**Table of minimum optical phonon frequency and maximum zone-centre phonon frequency without LO shift for crystals that contain oxygen**

Below are calculated values of minimum optical phonon frequency and maximum zone-centre phonon frequency without LO shift for 9 crystals that contain oxygen. The calculations used PET-OMat-S in UPET 0.3.1.

```
crystal	structure	min. optical phonon at Γ (cm⁻¹)	max. phonon at Γ, no LO shift (cm⁻¹)
CaZrO3	cubic perovskite	-170	581
ZrSiGe2O8	Cmm2	55	822
TiNb3O8	P2/m	89	657
TiNbO4	Pmn2_1	81	665
Ta3VO10	P4mm	-190	1037
Ti2CdSiO6	P-3m1	-240	745
MgIn2O4	spinel	81	561
SnO2	fluorite	284	504
ScVSn2O6	P4/mmm	-401	721
```

The minimum optical phonon frequency tends to fall as the maximum zone-centre phonon frequency without LO shift rises. Some crystals do not follow this. ZrSiGe2O8 and ScVSn2O6 do not fit the tendency. The maximum zone-centre phonon frequency without LO shift is 822 cm⁻¹ for ZrSiGe2O8 and 721 cm⁻¹ for ScVSn2O6. The minimum optical phonon frequency is 55 cm⁻¹ for ZrSiGe2O8 and -401 cm⁻¹ for ScVSn2O6, so the minimum optical phonon frequency of ZrSiGe2O8 is higher. TiNbO4 and CaZrO3 form a further exception. TiNbO4 has the higher maximum zone-centre phonon frequency without LO shift, 665 cm⁻¹ against 581 cm⁻¹, yet its minimum optical phonon frequency is higher, 81 cm⁻¹ against -170 cm⁻¹. The minimum optical phonon frequency is highest for SnO2, with 284 cm⁻¹. It is lowest for ScVSn2O6, with -401 cm⁻¹.

Phonon frequencies with a minus sign are imaginary frequencies. The presence of an imaginary frequency indicates that the structure is not stable in its current form.